This table gives calculated volume per atom, maximum zone-centre phonon frequency without LO shift and density for 7 crystals that contain lead. The method is MACE-MPA-0+D3(BJ), and the program is MACE 0.3.16.

```
crystal            volume per atom (Å³)  max. phonon at Γ, no LO shift (cm⁻¹)  density (g/cm³)
Al2SnPbO6 (Imm2)                 10.902                                   747              7.2
ZrTi2Pb3O9 (Cmmm)                13.153                                   814              8.0
Sr2TiPbO6 (I4/m)                 13.425                                   724              6.5
Si3Pb3N8 (P-6)                   13.751                                   865              7.1
GePbAs2 (Cm)                     25.443                                   244              7.0
MgHg2PbS4 (P3m1)                 27.050                                   319              5.8
SiPbCl6 (C2)                     29.096                                   374              3.2
```

- The volume per atom and the density tend to move in opposite directions: a larger volume per atom usually comes with a lower density.
- ZrTi2Pb3O9 and Al2SnPbO6 go against the tendency. With 13.153 Å³ against 10.902 Å³, the volume per atom of ZrTi2Pb3O9 is larger, while its density, 8.0 g/cm³, is higher than that of Al2SnPbO6, 7.2 g/cm³.
- ZrTi2Pb3O9 is denser than Al2SnPbO6 although its volume per atom is larger. The reason is atomic mass: the atoms of ZrTi2Pb3O9 average 64 u, against 48 u for Al2SnPbO6. Density is mean atomic mass over volume per atom, so the heavier atoms outweigh the extra room.
- ZrTi2Pb3O9 has the highest density in the table, 8.0 g/cm³, and SiPbCl6 has the lowest, at 3.2 g/cm³.